### Calculated minimum direct gaps of crystals that contain gallium

Calculated values of the minimum direct gaps are presented for 15 crystals that contain gallium. The calculations were carried out with GPAW at the PBE+D3 level. Structural relaxation was carried out beforehand at the PBE level. The column for mean atomic mass is taken from the formula and is not a result of the calculations.

| crystal | structure | minimum direct gap (eV) | mean atomic mass (u) |
|---|---|---|---|
| GaInAsP | R3m | 0.187 | 72.6 |
| GaInAsP | P3m1 | 0.146 | 72.6 |
| Ga6SbAs4P | R3 | 0.198 | 72.6 |
| AlGaSe3 | C2/m | 0.161 | 66.7 |
| Al2Ga4Sb3P3 | P-4m2 | 0.270 | 65.9 |
| AlGaTlP3 | Imm2 | 0.737 | 65.7 |
| GaCuSeS | Cc | 0.359 | 61.1 |
| AlGa3As2P2 | Pm | 1.163 | 56.0 |
| AlGa3In2P6 | Cm | 1.064 | 54.3 |
| Al2Ga4As3P3 | P-4m2 | 1.216 | 54.2 |
| GaInN2 | R-3m | 0.537 | 53.1 |
| AlGaInP3 | Imm2 | 1.382 | 50.7 |
| AlGaIn2N4 | P3m1 | 0.547 | 47.8 |
| AlGaS3 | C2/m | 1.410 | 38.6 |
| Al2GaBN4 | Pm | 3.597 | 23.8 |

- Of the crystals considered, Al2GaBN4 has the largest minimum direct gap, at 3.597 eV, whereas GaInAsP (P3m1) has the smallest, at 0.146 eV.
- In broad terms, the mean atomic mass tends to be lower where the minimum direct gap is larger.
- AlGa3As2P2 and GaInN2 run counter to this tendency. The minimum direct gap of AlGa3As2P2 (1.163 eV) exceeds that of GaInN2 (0.537 eV), whereas the mean atomic mass of AlGa3As2P2 (56.0 u) is higher than that of GaInN2 (53.1 u).
- Likewise, Al2Ga4As3P3 exceeds AlGaIn2N4 in minimum direct gap, with a larger value of 1.216 eV against 0.547 eV, whilst its mean atomic mass of 54.2 u is higher than the 47.8 u obtained for AlGaIn2N4.
- Averaged over the 10 crystals that contain aluminium, the minimum direct gap is 1.155 eV. For the other crystals the mean is 0.285 eV.